Table of volume per atom, formation energy and Fermi velocity for crystals that contain platinum

For 16 crystals that contain platinum, the volume per atom, formation energy and Fermi velocity given below were calculated with AM05 using VASP 6.6.1.

| crystal | volume per atom (Å³) | formation energy (eV/atom) | mean Fermi velocity (×10⁵ m/s) |
|---|---|---|---|
| Ga2NiPt (P4/mmm) | 13.240 | -0.4713 | 6.418 |
| AlNiAgPt (Pmmm) | 13.709 | -0.4150 | 3.998 |
| AlCuPt (P3m1) | 13.790 | -0.3398 | 6.950 |
| TiPtSi2 (Pmmm) | 13.814 | -0.6973 | 4.408 |
| AlCuAgPt (Pmmm) | 14.134 | -0.3727 | 7.037 |
| CuPt3 (Pmmm) | 14.152 | -0.0538 | 2.746 |
| TaPtSi2 (P4/mmm) | 14.271 | -0.5072 | 5.484 |
| NbPtSi2 (Pmmm) | 14.314 | -0.5899 | 5.013 |
| AlAgPtRu (F-43m) | 14.512 | -0.1367 | 3.334 |
| Pt2SiGe (P4/mmm) | 15.162 | -0.3204 | 6.356 |
| TiPt (CsCl type) | 15.411 | -0.7674 | 3.966 |
| AgPt (Pmmn) | 15.668 | 0.0014 | 6.991 |
| AuPt (R-3m) | 15.815 | 0.0287 | 6.345 |
| PtSi (wurtzite) | 18.853 | -0.3471 | 9.355 |
| PtSb (NiAs type) | 20.463 | -0.4226 | 7.687 |
| ThPt (Cmcm) | 23.823 | -1.1354 | 5.119 |

The table shows no clear relation between the volume per atom and the Fermi velocity. The volume per atom hardly distinguishes AlNiAgPt from AlCuPt, at 13.709 Å³ and 13.790 Å³, whereas the Fermi velocity differs clearly: 3.998 ×10⁵ m/s against 6.950 ×10⁵ m/s.